Results for crystals of space group P4/mmm that contain tungsten: density, mean nearest-neighbour distance and density of states near the Fermi level

Calculations with PBEsol, performed in GPAW, provide the density, mean nearest-neighbour distance and density of states near the Fermi level of the 13 crystals of space group P4/mmm that contain tungsten tabulated below.

```
crystal  density (g/cm³)  mean nearest-neighbour distance (Å)  DOS within 0.2 eV of the Fermi level (states/eV per atom)
PtW2Si5           10.395                                 2.66                                                        0.7
NiW               15.530                                 2.63                                                        0.9
Al5RuW2            8.496                                 2.68                                                        0.6
Al5CoW2            8.143                                 2.64                                                        0.4
TaCo6W            13.041                                 2.51                                                        0.9
TiW               12.040                                 2.64                                                        1.2
CoCuW2            15.448                                 2.62                                                        0.9
TaWSi2            10.878                                 2.52                                                        0.7
CoNiW2            15.477                                 2.58                                                        1.2
TaIr2W            20.530                                 2.75                                                        0.6
Al5CuW2            8.122                                 2.66                                                        0.1
WMoGe4            10.602                                 2.67                                                        0.3
Al5PtW2            9.632                                 2.71                                                        0.5
```

Ordering the crystals by density shows that the density of states near the Fermi level mostly follows. Those with a higher density usually have a higher density of states near the Fermi level. A counterexample is provided by TaIr2W and TiW. The former has the higher density, 20.530 g/cm³ as opposed to 12.040 g/cm³, but the lower density of states near the Fermi level, 0.6 states/eV per atom as opposed to 1.2 states/eV per atom. WMoGe4 and Al5RuW2 also depart from the tendency. The density of WMoGe4 is higher (10.602 g/cm³ compared with 8.496 g/cm³), but its density of states near the Fermi level is lower, at 0.3 states/eV per atom against 0.6 states/eV per atom for Al5RuW2.